# Crystals of space group P-4m2: lattice parameter c and effective hole mass

Using VASP at the rev-vdW-DF2 level, we have calculated the lattice parameter c and effective hole mass of 6 crystals of space group P-4m2, and the table below sets them side by side.

| crystal | c (Å) | hole mass (mₑ) |
|---|---|---|
| YTaO4 | 5.37 | 1.4 |
| ScNbO4 | 5.20 | 1.3 |
| ScTaO4 | 5.18 | 1.2 |
| Mg2TeS | 6.00 | 0.6 |
| Zn2TeS | 5.75 | 0.2 |
| Cd2TeS | 6.19 | 0.1 |

- On the whole, crystals with a larger effective hole mass tend to have a smaller lattice parameter c, although the trend is not without exceptions.
- YTaO4 is one case that doesn't fit. Its effective hole mass of 1.4 mₑ is larger than the 1.2 mₑ of ScTaO4. Its lattice parameter c of 5.37 Å is larger than the 5.18 Å of ScTaO4.
- Splitting the table into the 3 crystals that contain sulfur and those that do not, we find mean values of the effective hole mass of 0.3 mₑ and 1.3 mₑ respectively.